For 14 crystals of space group P2/m I computed the effective electron mass, minimum direct gap, formation energy and density with PBE+D3(BJ) in VASP 6.6.1, and the results are collected in the table below.

```
crystal    electron mass (mₑ)  minimum direct gap (eV)  formation energy (eV/atom)  density (g/cm³)
BiSbTeSe2                 0.1                    0.321                      −0.254             7.06
Sb2TeSeS                  0.1                    0.440                      −0.203             5.92
GeSn3O8                   0.3                    1.895                      −1.533             5.88
InAgH4O4                  0.4                    0.418                      −0.963             4.74
GaAgH4O4                  0.4                    1.041                      −1.003             4.45
MgZnH4O4                  0.4                    3.213                      −1.489             3.27
CaCdH4O4                  0.4                    2.786                      −1.519             3.55
MgCdCl4                   0.4                    3.845                      −1.581             3.26
YAgH4O4                   0.4                    1.710                      −1.487             4.15
CaCdCl4                   0.5                    3.761                      −1.846             3.12
CaMgCl4                   0.5                    4.977                      −2.242             2.30
AgBiH4O4                  0.6                    1.112                      −0.856             5.71
Hf3PtS8                   0.7                    1.089                      −1.345             6.58
AuBiH4O4                  0.9                    2.603                      −0.856             6.84
```

Looking at the density, the extremes are BiSbTeSe2 at 7.06 g/cm³ and CaMgCl4 at 2.30 g/cm³. On the whole, a higher density goes along with a higher formation energy in this set.

The trend breaks for GeSn3O8 relative to GaAgH4O4, where a higher density (5.88 g/cm³ rather than 4.45 g/cm³) comes with a formation energy that is lower, namely −1.533 eV/atom rather than −1.003 eV/atom. Despite a very similar density, 5.92 g/cm³ and 5.88 g/cm³, the formation energy of Sb2TeSeS (−0.203 eV/atom) is clearly different from that of GeSn3O8 (−1.533 eV/atom). The mean density is 2.89 g/cm³ over the 3 crystals that contain chlorine and 5.29 g/cm³ over the others.